## Computed densities of states near the Fermi level, crystals of space group P6_3/mmc

For 12 crystals of space group P6_3/mmc, the table gives the densities of states near the Fermi level as calculated with LDA in Quantum ESPRESSO. The crystal structures used here are relaxed beforehand with PBEsol. The column for mean atomic mass comes from the formula alone.

| crystal | mean atomic mass (u) | DOS within 0.2 eV of the Fermi level (states/eV per atom) |
|---|---|---|
| ScTi2N | 39 | 1.117 |
| Re3Mo | 164 | 1.047 |
| HfNb2C | 94 | 0.999 |
| BaNiSe3 | 87 | 0.764 |
| Nb2InC | 78 | 0.446 |
| Nb2GaC | 67 | 0.431 |
| Nb2AlC | 56 | 0.400 |
| RuB2 | 41 | 0.354 |
| Pt2Sn3 | 149 | 0.331 |
| CuAu2 | 152 | 0.292 |
| Ti2CS | 35 | 0.241 |
| MnSbO3 | 45 | 0.186 |

For density of states near the Fermi level, the values run between 0.186 states/eV per atom for MnSbO3 and 1.117 states/eV per atom for ScTi2N. Across the table, mean atomic mass and density of states near the Fermi level vary without a clear pattern between them. We see a steady rise of the density of states near the Fermi level in the series Nb2AlC 0.400 states/eV per atom, Nb2GaC 0.431 states/eV per atom, Nb2InC 0.446 states/eV per atom, in which one element moves down its group.